This table lists the minimum direct gaps of 8 crystals of space group P-1, which I calculated with mBJ in VASP 6.6.1. All structures come from an earlier relaxation with PBE, and I used them as they were. The column with the mean atomic mass comes from the formulas, not from the calculations.

```
crystal    minimum direct gap (eV)  mean atomic mass (u)
Bi3AsO7                        3.1                  74.0
Bi3PO7                         3.2                  70.0
TaBi3O7                        3.6                  83.6
Pb2B2O5                        4.1                  57.3
Hg2B2O5                        4.2                  55.9
Cd2B2O5                        4.7                  36.3
Y5Al3O12                       6.3                  35.9
NaZnP2HO7                      7.3                  21.9
```

I see a tendency for crystals with a higher mean atomic mass to have a smaller minimum direct gap, with some exceptions. Against this tendency, the minimum direct gap of TaBi3O7 (3.6 eV) is larger than that of Bi3AsO7 (3.1 eV), although TaBi3O7 has a higher mean atomic mass (83.6 u against 74.0 u). I find the largest minimum direct gap for NaZnP2HO7 (7.3 eV) and the smallest minimum direct gap for Bi3AsO7 (3.1 eV).